Here you find 9 crystals that contain oxygen, each with its maximum atomic spin moment, band gap and density. These numbers come from r2SCAN+D3(BJ) calculations run in the unnamed plane-wave code.

\begin{tabular}{lrrrr}
\hline
crystal & structure & max. spin moment of an atom (μB) & band gap (eV) & density (g/cm³) \\
\hline
ZrHfNbVO8 & I-4 & 1.49 & 0.8 & 7.01 \\
VO2 & P4\_2/mnm & 0.95 & 0.0 & 4.76 \\
Nd2Hf2O7 & Fd-3m & 2.89 & 1.9 & 8.42 \\
Ca2AlRuO6 & Fm-3m & 1.71 & 0.5 & 4.69 \\
Sm2Hf2O7 & Fd-3m & 4.95 & 1.1 & 8.70 \\
BaCaAlRuO6 & F-43m & 1.69 & 0.6 & 5.78 \\
Sr3ZrRuO7 & I4mm & 1.19 & 0.0 & 5.63 \\
VMoO5 & P4/n & 0.65 & 0.7 & 4.19 \\
NaTiWO4 & P3m1 & 0.41 & 0.0 & 7.05 \\
\hline
\end{tabular}

On the whole, a larger band gap tends to come with a larger maximum atomic spin moment. This does not hold for ZrHfNbVO8 and Ca2AlRuO6. The band gap of ZrHfNbVO8 is larger (0.8 eV against 0.5 eV), but its maximum atomic spin moment of 1.49 μB is smaller than the 1.71 μB of Ca2AlRuO6. Averaged over the 3 crystals that contain hafnium, the maximum atomic spin moment is 3.11 μB. For the remaining crystals the mean is 1.10 μB.